Computed mean nearest-neighbour distance and product of resistivity and mean free path for crystals of space group I4/mmm

The following table holds 9 crystals of space group I4/mmm together with their mean nearest-neighbour distance and product of resistivity and mean free path, all calculated by me with PBEsol in VASP 6.6.1.

| crystal | mean nearest-neighbour distance (Å) | resistivity × mean free path (×10⁻¹⁶ Ω m²) |
|---|---|---|
| Ag2PdH2 | 1.8483 | 15.3 |
| Na2PdH2 | 1.9573 | 51.4 |
| ZrTa2C3 | 2.2264 | 9.2 |
| HfF2 | 2.2816 | 10.8 |
| ZrCo2Si2 | 2.3502 | 12.3 |
| CaNi2Ge2 | 2.4939 | 9.6 |
| Ti3Cu2 | 2.6034 | 9.2 |
| BaSi4 | 2.6554 | 10.6 |
| TaAl2Ru | 2.7427 | 7.1 |

The product of resistivity and mean free path is largest for Na2PdH2, with 51.4 ×10⁻¹⁶ Ω m², and smallest for TaAl2Ru, with 7.1 ×10⁻¹⁶ Ω m². The mean nearest-neighbour distance and the product of resistivity and mean free path tend to move in opposite directions: where the mean nearest-neighbour distance is larger, the product of resistivity and mean free path is mostly smaller. Not every pair follows this. For BaSi4 the mean nearest-neighbour distance is 2.6554 Å and for ZrTa2C3 it is 2.2264 Å, so BaSi4 has the larger mean nearest-neighbour distance, yet the product of resistivity and mean free path of BaSi4, 10.6 ×10⁻¹⁶ Ω m², is larger than that of ZrTa2C3, 9.2 ×10⁻¹⁶ Ω m².